# Computed density of states near the Fermi level and distance to the site's neighbours for point defects in crystals that contain bismuth

The following table holds 8 point defects in crystals that contain bismuth together with their density of states near the Fermi level and distance to the site's neighbours, all calculated by me with r2SCAN in VASP.

```
crystal      crystal structure                      defect  DOS within 0.4 eV of the Fermi level (states/eV per atom)  mean distance to neighbours (Å)
CaPbBi2                 P4/mmm                    12.5% Ag                                                      0.453                           3.4011
Bi                        R-3m                    3.12% Sb                                                      0.170                           3.3176
InAu2Bi                  P-6m2                    12.5% Ag                                                      0.302                           2.9181
LuBi                 rock salt                    6.25% Si                                                      0.131                           2.9044
AgPtBi2                  P-3m1  Sb-doped, cell of 36 atoms                                                      0.357                           2.8486
In3Bi3S8                  R-3m  Zn-doped, cell of 28 atoms                                                      0.203                           2.6125
AuSnBi                    P3m1  Al-doped, cell of 27 atoms                                                      0.481                           2.5462
Ba2Pd4BiAs3               I4mm                      25% Cu                                                      0.303                           2.5406
```

I find the highest density of states near the Fermi level for Al-doped AuSnBi (0.481 states/eV per atom) and the lowest for LuBi with 6.25% Si (0.131 states/eV per atom). I looked for a connection between the distance to the site's neighbours and the density of states near the Fermi level but see none that is clear. Although Al-doped AuSnBi and Ba2Pd4BiAs3 with 25% Cu have nearly equal distances to the site's neighbours, 2.5462 Å and 2.5406 Å, their densities of states near the Fermi level of 0.481 states/eV per atom and 0.303 states/eV per atom are clearly different.